The table lists the formation energy, density and mean nearest-neighbour distance of 7 crystals of space group Pmm2 that contain ruthenium. I calculated all values with r2SCAN in VASP 6.6.1.

```
crystal     formation energy (eV/atom)  density (g/cm³)  mean nearest-neighbour distance (Å)
Ru5Mo3                            0.03            11.49                                2.679
PtRu3                             0.05            14.84                                2.662
CuRu3                             0.24            11.57                                2.582
NiRu3                             0.10            11.65                                2.580
Al4NiRhRu2                       −0.88             7.59                                2.523
Al4Ni2IrRu                       −0.82             8.54                                2.504
TiRuMo2CN                        −0.39             8.54                                2.064
```

At the top of the formation energy range is CuRu3 with 0.24 eV/atom, and at the bottom is Al4NiRhRu2 with −0.88 eV/atom. The density and the formation energy tend to move together in this set: crystals with a higher density usually have a higher formation energy.

An exception to this is PtRu3. Its density (14.84 g/cm³) is higher than that of CuRu3 (11.57 g/cm³), yet its formation energy (0.05 eV/atom) is lower than the 0.24 eV/atom of CuRu3. The 3 crystals that contain nickel have a mean formation energy of −0.53 eV/atom, the others a mean of −0.02 eV/atom.

Not all of these crystals are known to be makeable, and some exist only on paper. Calculations like these do not settle that.